Each row gives one of 18 point defects in crystals that contain germanium. The columns hold the maximum atomic spin moment and maximum gap near the Fermi level, as calculated with LDA in CP2K 2026.2. All calculations start from structures that had been relaxed with PBEsol.

```json
[
  {"crystal": "Zr3GeO8", "crystal structure": "I-42m", "defect": "V-doped, cell of 24 atoms", "max. spin moment of an atom (μB)": 1.1, "max. gap near the Fermi level (eV)": 1.146},
  {"crystal": "TiGeO4", "crystal structure": "Cmmm", "defect": "Ge vacancy, cell of 23 atoms", "max. spin moment of an atom (μB)": 1.0, "max. gap near the Fermi level (eV)": 1.414},
  {"crystal": "MgGa2GeN4", "crystal structure": "I-4", "defect": "Ge vacancy, cell of 39 atoms", "max. spin moment of an atom (μB)": 0.9, "max. gap near the Fermi level (eV)": 1.295},
  {"crystal": "Si3GeO8", "crystal structure": "C2/m", "defect": "6.25% N", "max. spin moment of an atom (μB)": 0.8, "max. gap near the Fermi level (eV)": 2.699},
  {"crystal": "Si2GeSn3N8", "crystal structure": "C2", "defect": "Sn vacancy (site 2 of 2), cell of 27 atoms", "max. spin moment of an atom (μB)": 0.8, "max. gap near the Fermi level (eV)": 0.527},
  {"crystal": "SiGeS4", "crystal structure": "I-4", "defect": "P-doped, cell of 30 atoms", "max. spin moment of an atom (μB)": 0.8, "max. gap near the Fermi level (eV)": 1.151},
  {"crystal": "Ti3GeO8", "crystal structure": "C222", "defect": "4.17% N", "max. spin moment of an atom (μB)": 0.7, "max. gap near the Fermi level (eV)": 1.506},
  {"crystal": "Si2GeN4", "crystal structure": "P2_1/m", "defect": "O-doped, cell of 28 atoms", "max. spin moment of an atom (μB)": 0.6, "max. gap near the Fermi level (eV)": 1.939},
  {"crystal": "MgZnGeO4", "crystal structure": "Imma", "defect": "N-doped, cell of 28 atoms", "max. spin moment of an atom (μB)": 0.6, "max. gap near the Fermi level (eV)": 1.020},
  {"crystal": "Sc2Ge2O7", "crystal structure": "C2/m", "defect": "B-doped, cell of 33 atoms", "max. spin moment of an atom (μB)": 0.5, "max. gap near the Fermi level (eV)": 3.584},
  {"crystal": "Mg2SiGeN4", "crystal structure": "Pc", "defect": "Mg vacancy (site 1 of 2), cell of 31 atoms", "max. spin moment of an atom (μB)": 0.5, "max. gap near the Fermi level (eV)": 2.908},
  {"crystal": "MgGeN2", "crystal structure": "R-3m", "defect": "C-doped, cell of 28 atoms", "max. spin moment of an atom (μB)": 0.4, "max. gap near the Fermi level (eV)": 1.649},
  {"crystal": "Mg2TiGeO6", "crystal structure": "R3", "defect": "Mg vacancy (site 2 of 2), cell of 39 atoms", "max. spin moment of an atom (μB)": 0.4, "max. gap near the Fermi level (eV)": 2.979},
  {"crystal": "CsGeBr3", "crystal structure": "R3m", "defect": "Al-doped, cell of 35 atoms", "max. spin moment of an atom (μB)": 0.3, "max. gap near the Fermi level (eV)": 1.307},
  {"crystal": "Si2GeO6", "crystal structure": "C2", "defect": "25% Al", "max. spin moment of an atom (μB)": 0.3, "max. gap near the Fermi level (eV)": 4.240},
  {"crystal": "Ge2SiN4", "crystal structure": "Cc", "defect": "In-doped, cell of 28 atoms", "max. spin moment of an atom (μB)": 0.2, "max. gap near the Fermi level (eV)": 2.328},
  {"crystal": "SiGeO4", "crystal structure": "C222_1", "defect": "Ga-doped, cell of 24 atoms", "max. spin moment of an atom (μB)": 0.2, "max. gap near the Fermi level (eV)": 4.210},
  {"crystal": "GeC3O8", "crystal structure": "C2", "defect": "B-doped, cell of 24 atoms", "max. spin moment of an atom (μB)": 0.1, "max. gap near the Fermi level (eV)": 4.028}
]
```

The largest maximum atomic spin moment here is 1.1 μB, for V-doped Zr3GeO8. The smallest is 0.1 μB, for B-doped GeC3O8. In this table, the maximum atomic spin moment tends to be smaller where the maximum gap near the Fermi level is larger. Compare Si3GeO8 with 6.25% N with Al-doped CsGeBr3. The maximum gap near the Fermi level of Si3GeO8 with 6.25% N is larger, at 2.699 eV versus 1.307 eV. Its maximum atomic spin moment, at 0.8 μB versus 0.3 μB, is larger all the same. The Ge vacancy in MgGa2GeN4 and Al-doped CsGeBr3 match closely in maximum gap near the Fermi level (1.295 eV, 1.307 eV). Their maximum atomic spin moment values of 0.9 μB and 0.3 μB do not.